**Band gap, electron affinity and mean nearest-neighbour distance of films that contain selenium**

We collect here the band gap, electron affinity and mean nearest-neighbour distance of 10 films that contain selenium. PBEsol calculations in VASP 6.6.1 provide every value.

| crystal | crystal structure | film | band gap (eV) | electron affinity (eV) | mean nearest-neighbour distance (Å) |
|---|---|---|---|---|---|
| CaSe(001) | rock salt | 5.9 Å | 2.320 | 2.61 | 2.893 |
| MgPbSe2(11-20) | R-3m | 8.1 Å | 1.579 | 3.48 | 2.641 |
| Cd2TeSe(100) | Pmn2_1 | 8.9 Å | 1.571 | 4.02 | 2.641 |
| Ba2PbSe3(001) | – | 9 Å, Ba at the surface | 1.247 | 2.53 | 3.085 |
| Cd3Te2Se(10-10) | – | 12 Å, Se at the surface | 1.136 | 4.38 | 2.691 |
| Ti3Se2O4(001) | – | 7 Å, Se at the surface | 0.617 | 5.57 | 2.036 |
| Hg2TeSe(11-20) | R3m | 9.0 Å | 0.562 | 4.51 | 2.650 |
| HfPt2TeSe5(010) | Cm | 3.8 Å | 0.520 | 4.93 | 2.444 |
| TeSe(100) | C2 | 22.3 Å | 0.275 | 4.84 | 2.617 |
| Co2SbAsSe2(001) | P2_1 | 11.6 Å | 0.172 | 4.63 | 2.335 |

The band gap ranges from 0.172 eV for Co2SbAsSe2(001) to 2.320 eV for CaSe(001). As a rule, the crystals with the larger band gap show the smaller electron affinity. Compare Ti3Se2O4(001) with Co2SbAsSe2(001): the band gap of Ti3Se2O4(001), 0.617 eV, exceeds that of Co2SbAsSe2(001), 0.172 eV, yet the electron affinity of Ti3Se2O4(001), 5.57 eV, is larger than the 4.63 eV of Co2SbAsSe2(001). The comparison of MgPbSe2(11-20) with Ba2PbSe3(001) gives a further counterexample. Here MgPbSe2(11-20) has the larger band gap (1.579 eV against 1.247 eV), and its electron affinity nonetheless is larger (3.48 eV against 2.53 eV).